### Calculated density and volume per atom for crystals of three elements

The table lists 14 crystals of three elements. For each, it gives the density and volume per atom. All values were calculated with PBEsol in VASP.

```
crystal,density (g/cm³),volume per atom (Å³)
HfW3O8 (C2/m),10.412,11.40
AgAuSn8 (C222),8.363,24.91
Ta2VC3 (C2/c),12.008,10.35
SrHfCl2 (P-3m1),6.823,20.50
NbAlO4 (Pmn2_1),3.885,13.10
Ce4Se3O4 (Amm2),7.093,18.33
HfW2O6 (C2),8.619,13.75
Ga4BiSb3 (P-43m),6.044,29.30
BeSiN2 (Pca2_1),3.179,8.50
Hf4TeSe7 (Cm),7.631,25.29
Y2CdSe4 (P3m1),4.434,32.43
ZnCu6Ge (P-6m2),8.986,12.00
TiNbO4 (P-42_1m),5.125,11.06
CaAl2Ge2 (P-3m1),3.757,21.15
```

Y2CdSe4 has the largest volume per atom in the table, at 32.43 Å³. BeSiN2 has the smallest, at 8.50 Å³. There is no clear trend between the density and the volume per atom. High and low values are mixed. Density in g/cm³ equals 1.6605 times the mean atomic mass over the volume per atom. The mass is in u. The volume is in Å³. Group the crystals by whether they contain selenium. The 3 that do average 25.35 Å³ in volume per atom. The others average 16.00 Å³.